Table entries give the electron affinity, ionisation energy and band gap for 7 films with (100) faces. These values come from vdW-DF-cx calculations carried out in SIESTA. The geometries used here come from an earlier relaxation with r2SCAN.

| crystal | crystal structure | film | electron affinity (eV) | ionisation energy (eV) | band gap (eV) |
|---|---|---|---|---|---|
| BaH2(100) | Pnma | 9.9 Å | 1.572 | 4.5 | 2.883 |
| NaLuSeS(100) | I4_1md | 11.2 Å | 2.871 | 5.1 | 2.179 |
| Al5AsP4(100) | Imm2 | 7.8 Å | 4.136 | 5.5 | 1.396 |
| B3P2N(100) | Imm2 | 6.0 Å | 4.682 | 5.6 | 0.943 |
| ZnCd2SeS2(100) | I-4m2 | 8.1 Å | 4.098 | 5.8 | 1.716 |
| BaLi2GeS4(100) | I-42m | 16.7 Å | 3.791 | 6.0 | 2.178 |
| WO3(100) | P4/ncc | 7.9 Å | 6.231 | 8.3 | 2.030 |

The ionisation energy ranges from 4.5 eV for BaH2(100) to 8.3 eV for WO3(100). Crystals with a larger electron affinity tend to have a higher ionisation energy as well. The tendency does not hold for Al5AsP4(100) and BaLi2GeS4(100). Of the two, Al5AsP4(100) has the larger electron affinity, at 4.136 eV compared with 3.791 eV. Its ionisation energy, however, is lower: 5.5 eV compared with 6.0 eV.